The table below lists the Fermi velocity and density of states near the Fermi level of 10 elemental crystals, all calculated with LDA in PySCF. Structure relaxation was done separately, with PBEsol, ahead of the calculations reported here.

| crystal | structure | mean Fermi velocity (×10⁵ m/s) | DOS within 0.2 eV of the Fermi level (states/eV per atom) |
|---|---|---|---|
| Fe | hcp | 3.80 | 1.190 |
| Mo | fcc | 5.53 | 1.256 |
| Pt | bcc | 7.00 | 0.927 |
| Ni | fcc | 2.89 | 1.653 |
| Gd | hcp | 3.39 | 0.893 |
| Si | Pm-3m | 13.12 | 0.421 |
| Co | hcp | 3.87 | 0.823 |
| Pt | fcc | 4.42 | 1.773 |
| Se | Pmma | 11.37 | 0.493 |
| Sn | I4_1/amd | 13.08 | 0.461 |

There is a general tendency for the density of states near the Fermi level to be lower in crystals whose Fermi velocity is higher. Exceptions exist. Take Mo: its Fermi velocity, 5.53 ×10⁵ m/s, is higher than that of Gd, 3.39 ×10⁵ m/s. Yet its density of states near the Fermi level, 1.256 states/eV per atom, is higher than that of Gd, 0.893 states/eV per atom. Likewise, the Fermi velocity of Pt (bcc) (7.00 ×10⁵ m/s) is higher than that of Co (3.87 ×10⁵ m/s), yet the density of states near the Fermi level of Pt (bcc) is higher, at 0.927 states/eV per atom against 0.823 states/eV per atom. The table spans Fermi velocity values from 2.89 ×10⁵ m/s for Ni up to 13.12 ×10⁵ m/s for Si.